Using UPET 0.3.1 at the PET-OMat-S level, we calculated the Young's moduli of 18 crystals that contain palladium. The values are listed below. The mean atomic mass needs no calculation, since it follows from the formula alone.

| crystal | Young's modulus (GPa) | mean atomic mass (u) |
|---|---|---|
| NiPdSn2 (Pmn2_1) | 81.5 | 100.6 |
| NaLiPd6 (C2/m) | 99.0 | 83.6 |
| NiPd (I4_1/amd) | 150.3 | 82.6 |
| PdPb (NiAs type) | 46.5 | 156.8 |
| Zr4Pd3PtSi2Ge2 (Pm) | 199.0 | 90.1 |
| PdRuSi2 (P2_1/m) | 211.6 | 65.9 |
| Sr2PdPt3 (R-3m) | 115.5 | 144.5 |
| CoPd2Pt (P2/m) | 184.4 | 116.7 |
| Pd8Si5Ge3 (Cm) | 124.7 | 75.6 |
| PdPtSiGe (P2_1/m) | 131.5 | 100.6 |
| FeCo3Ni3Pd5 (P31m) | 173.3 | 78.4 |
| TiPdSi2 (Pmn2_1) | 134.8 | 52.6 |
| Nb2Pd3S8 (Pbam) | 39.9 | 58.6 |
| CoNiPdWSi8 (R3m) | 134.7 | 52.7 |
| Mn3FeNiPd3 (Imm2) | 139.4 | 74.8 |
| Pd3IrSi4 (Pm) | 175.6 | 78.0 |
| Pd6Si2Ge (P-6) | 133.6 | 85.3 |
| Fe5CoPd3Rh (P4mm) | 161.9 | 76.0 |

At the top of the range for Young's modulus is PdRuSi2, with 211.6 GPa. At the bottom is Nb2Pd3S8, with 39.9 GPa. Knowing the mean atomic mass of a crystal in this table tells us little about its Young's modulus.